# Calculated values of densities of states near the Fermi level for crystals of the CsCl type

The table lists the densities of states near the Fermi level of 8 crystals of the CsCl type, calculated with PBEsol in Elk 10.4.9. Unlike the other columns, the mean atomic mass was derived from the chemical formula rather than from the calculations.

| crystal | mean atomic mass (u) | DOS within 0.2 eV of the Fermi level (states/eV per atom) |
|---|---|---|
| BePd | 58 | 0.40 |
| NiGe | 66 | 0.49 |
| YHg | 145 | 1.05 |
| YZn | 77 | 1.16 |
| YCd | 101 | 1.15 |
| LiAg | 57 | 0.29 |
| TaAl | 104 | 0.91 |
| InGe | 94 | 0.49 |

Among these crystals, the density of states near the Fermi level reached its maximum of 1.16 states/eV per atom for YZn and its minimum of 0.29 states/eV per atom for LiAg. In most cases, a higher density of states near the Fermi level was accompanied by a higher mean atomic mass. Compared with TaAl, YZn had a higher density of states near the Fermi level (1.16 states/eV per atom against 0.91 states/eV per atom) but a lower mean atomic mass (77 u against 104 u), contrary to the trend. Moving down the group gave a continuous decrease in the density of states near the Fermi level (YZn 1.16 states/eV per atom, YCd 1.15 states/eV per atom, YHg 1.05 states/eV per atom). The mean density of states near the Fermi level was 1.12 states/eV per atom among the 3 crystals that contain yttrium and 0.52 states/eV per atom among those that did not.